Computed band gaps of selected crystals that contain aluminium

This table collects calculated band gaps for 8 crystals that contain aluminium. The calculations were carried out in PySCF with HSE06. Before these calculations, the structures were relaxed using a different method, PBE. The mean atomic mass was not calculated but simply worked out from each formula.

<table>
<tr><th>crystal</th><th>structure</th><th>band gap (eV)</th><th>mean atomic mass (u)</th></tr>
<tr><td>AlIn2Sb2As</td><td>P3m1</td><td>0.0</td><td>95.8</td></tr>
<tr><td>Al2GaSb2As</td><td>P3m1</td><td>0.6</td><td>73.7</td></tr>
<tr><td>Al2Ga2SbAs2P</td><td>Amm2</td><td>0.9</td><td>62.0</td></tr>
<tr><td>AlInCu2O4</td><td>P-3m1</td><td>1.5</td><td>41.6</td></tr>
<tr><td>AlIn3P4</td><td>P-43m</td><td>1.8</td><td>61.9</td></tr>
<tr><td>AlCuSe2</td><td>I-42d</td><td>1.8</td><td>62.1</td></tr>
<tr><td>AlGaCu2O4</td><td>P-3m1</td><td>2.1</td><td>36.0</td></tr>
<tr><td>AlP</td><td>zinc blende</td><td>2.4</td><td>29.0</td></tr>
</table>

The band gap is largest for AlP, at 2.4 eV, and smallest for AlIn2Sb2As, at 0.0 eV. There is a general tendency for the band gap to be smaller where the mean atomic mass is higher.

One exception concerns AlCuSe2 and AlInCu2O4. The mean atomic mass is higher for AlCuSe2 (62.1 u) than for AlInCu2O4 (41.6 u), while the band gap of AlCuSe2, at 1.8 eV, is larger than that of AlInCu2O4, at 1.5 eV. Averaged over the 3 crystals that contain antimony, the band gap is 0.5 eV, compared with 1.9 eV for the rest.